For 10 crystals that contain aluminium, the effective hole mass and volume per atom were calculated at the PBE level in the unnamed plane-wave code. The results are tabulated below.

```
crystal,structure,hole mass (mₑ),volume per atom (Å³)
Al3Ga2BN6,Cm,0.693,10.20
Sc4AlInN6,C2,0.542,11.28
Sc3AlGa2N6,Cm,0.818,12.75
AlGaIn2N4,Cm,0.263,13.56
Al2Ga3BP6,Cm,0.277,19.09
Al3GaSe6,R3,0.499,21.33
Al6SbAs3P2,Cm,0.292,23.55
Ba2Al4AsP3,P2_1,0.638,24.95
Al3In3SbAs2P3,P31m,0.130,25.83
AlIn7As2P6,C2,0.100,26.37
```

A larger effective hole mass mostly went together with a smaller volume per atom. The trend did not hold for Ba2Al4AsP3 compared with AlGaIn2N4. Although Ba2Al4AsP3 had the larger effective hole mass (0.638 mₑ versus 0.263 mₑ), its volume per atom (24.95 Å³) was larger than that of AlGaIn2N4 (13.56 Å³). The 4 crystals that contain indium had a mean effective hole mass of 0.259 mₑ, the others one of 0.536 mₑ. Sc3AlGa2N6 came out with the largest effective hole mass, 0.818 mₑ. At the other end, AlIn7As2P6 gave 0.100 mₑ.

Densities obtained with PBE were expected to be slightly low, since the method usually gives slightly larger volumes than measured.